UPET 0.3.1 was used with PET-OMat-S to calculate lattice parameter a and elastic constant C44. The calculations cover 9 crystals with the rutile structure. The table below gives the results.

| crystal | a (Å) | C44 (GPa) |
|---|---|---|
| NbO2 | 5.00 | 81.6 |
| ZrO2 | 4.90 | 91.2 |
| HfO2 | 4.86 | 103.5 |
| SnO2 | 4.84 | 85.8 |
| TiO2 | 4.65 | 116.4 |
| MgH2 | 4.51 | 33.9 |
| RuO2 | 4.50 | 115.8 |
| GeO2 | 4.49 | 133.7 |
| SiO2 | 4.24 | 228.8 |

For NbO2, the lattice parameter a is 5.00 Å. No other crystal in the table reaches this value. At the other end, SiO2 has the smallest lattice parameter a, 4.24 Å. The elastic constant C44 and the lattice parameter a mostly move in opposite directions. Where the elastic constant C44 is higher, the lattice parameter a is usually smaller. The tendency does not hold for every pair. For ZrO2, the elastic constant C44 is higher than for MgH2 (91.2 GPa and 33.9 GPa), but the lattice parameter a is larger (4.90 Å and 4.51 Å).